## Maximum zone-centre phonon frequency without LO shift and lattice parameter a of crystals with the hcp structure

Each row of the table is one of 6 crystals with the hcp structure, and the columns give the maximum zone-centre phonon frequency without LO shift and lattice parameter a. These values were obtained by calculation with vdW-DF-C09 in SIESTA 5.4.2.

| crystal | max. phonon at Γ, no LO shift (cm⁻¹) | a (Å) |
|---|---|---|
| Tl | 90.42 | 3.53 |
| Mg | 260.63 | 3.17 |
| Cd | 129.17 | 2.99 |
| Ti | 192.93 | 2.90 |
| Ag | 196.74 | 2.88 |
| Re | 115.58 | 2.75 |

Knowing the maximum zone-centre phonon frequency without LO shift of a crystal in this table tells you little about its lattice parameter a.